The 20 films with (100) faces that contain bismuth in the following table are characterised by their mean nearest-neighbour distance and work function, each value being the result of a calculation with PBEsol in GPAW.

```
crystal          crystal structure                     film  mean nearest-neighbour distance (Å)  work function (eV)
NaYBi(100)                  I4/mmm                    9.6 Å                                 3.13               3.320
Al3BiAs2(100)                I-4m2                    6.2 Å                                 2.51               4.604
Ta3BiAs2P3(100)                  –  12 Å, Bi at the surface                                 2.57               4.488
Sr4BiSb(100)                  I4mm                   10.0 Å                                 3.32               2.450
Ti2Ge2BiSb(100)                  –   7 Å, Bi at the surface                                 2.69               4.145
AuBiTe4(100)                  P2/m                   11.7 Å                                 2.79               4.940
KMg3Hg2Bi3(100)                  –   7 Å, Hg at the surface                                 3.05               4.379
AlGa2Bi3(100)                I-4m2                    6.7 Å                                 2.74               4.434
CuAuBi(100)                 P4/nmm                    4.2 Å                                 2.66               4.430
In3Bi2Sb(100)                    –   8 Å, Bi at the surface                                 3.06               4.379
Ba2Bi(100)                  I4/mmm                    7.8 Å                                 3.55               2.648
KZnBi(100)                  P4/nmm                   11.8 Å                                 2.99               3.111
Bi2SO2(100)                 I4/mmm                    5.7 Å                                 2.36               4.324
InBi(100)                        –  12 Å, Bi at the surface                                 3.10               4.138
In5Bi3P2(100)                    –   12 Å, P at the surface                                 2.80               4.273
PtBi2(100)                  I4/mmm                    8.5 Å                                 2.84               4.457
In5Bi3Sb2(100)                   –  12 Å, Sb at the surface                                 3.02               4.266
BiAs(100)                     C2/m                   10.8 Å                                 2.70               4.315
In5Bi3As2(100)                   –  12 Å, As at the surface                                 2.87               4.272
InAg3Bi2(100)                    –   7 Å, Bi at the surface                                 2.85               4.198
```

- The work function broadly moves against the mean nearest-neighbour distance, so that crystals whose mean nearest-neighbour distance is larger tend to have a work function that is smaller.
- The tendency does not hold everywhere. Compared with Ti2Ge2BiSb(100), KMg3Hg2Bi3(100) has the larger mean nearest-neighbour distance (3.05 Å against 2.69 Å) but a work function that is larger, 4.379 eV against 4.145 eV.
- With respect to mean nearest-neighbour distance, KZnBi(100) and In5Bi3Sb2(100) are almost alike, at 2.99 Å and 3.02 Å, yet the work function is 3.111 eV for the one and 4.266 eV for the other.